### Survey of density and band gap across crystals that contain selenium

We consider 19 crystals that contain selenium. Their density and band gap were computed in Quantum ESPRESSO at the PBEsol level and are listed below. The mean atomic mass depends only on the formula. It is therefore not an outcome of the calculations.

```
crystal                density (g/cm³)  band gap (eV)  mean atomic mass (u)
CsNaSe (P4/nmm)                    3.6            1.4                  78.3
Pb4Te3Se (Pm-3m)                   8.3            0.0                 161.3
MgZn2Se3 (Imm2)                    4.6            1.6                  65.3
Hg4TeSe3 (P-43m)                   8.0            0.0                 145.9
CdPbSe2 (R3m)                      6.0            1.0                 119.4
LaYAl2Se6 (R32)                    5.5            0.7                  75.6
CsNaSe (half-Heusler)              3.4            1.5                  78.3
V2CoSe4 (C2/m)                     7.1            0.0                  68.1
Ca2SeS (P-4m2)                     2.5            3.0                  47.8
Pb3Se2S (Immm)                     8.2            0.2                 135.3
Pb5Te4Se (I4/mmm)                  8.3            0.4                 162.5
ZnCdSe2 (Cm)                       5.5            0.8                  83.9
NiPdSe4 (P2/m)                     7.3            0.0                  80.2
Y2Se3 (P-3m1)                      5.4            1.0                  82.9
Cd4TeSe3 (P-43m)                   5.7            0.4                 101.8
Pb2SeS (C2/m)                      8.1            0.2                 131.4
Sr2TiNbSe6 (P-3m1)                 5.5            0.0                  79.0
Li3InSe2 (Cmme)                    2.8            0.0                  48.9
Sn2TeSe (P4/mmm)                   6.5            0.0                 111.0
```

We may divide the table into two groups. The 5 crystals that contain lead have a mean density of 7.8 g/cm³. The others have one of 5.2 g/cm³. A trend is visible. Crystals with a higher mean atomic mass mostly show a higher density. Y2Se3 is an exception. Its mean atomic mass is higher than that of V2CoSe4 (82.9 u against 68.1 u). Yet its density, 5.4 g/cm³, is lower than that of V2CoSe4, 7.1 g/cm³. Y2Se3 has the heavier atoms, yet it is the less dense of the two. The reason is the room its atoms occupy. Its volume per atom is 25.723 Å³, against 15.991 Å³ for V2CoSe4. Density is mean atomic mass over volume per atom, so the larger volume decides the matter.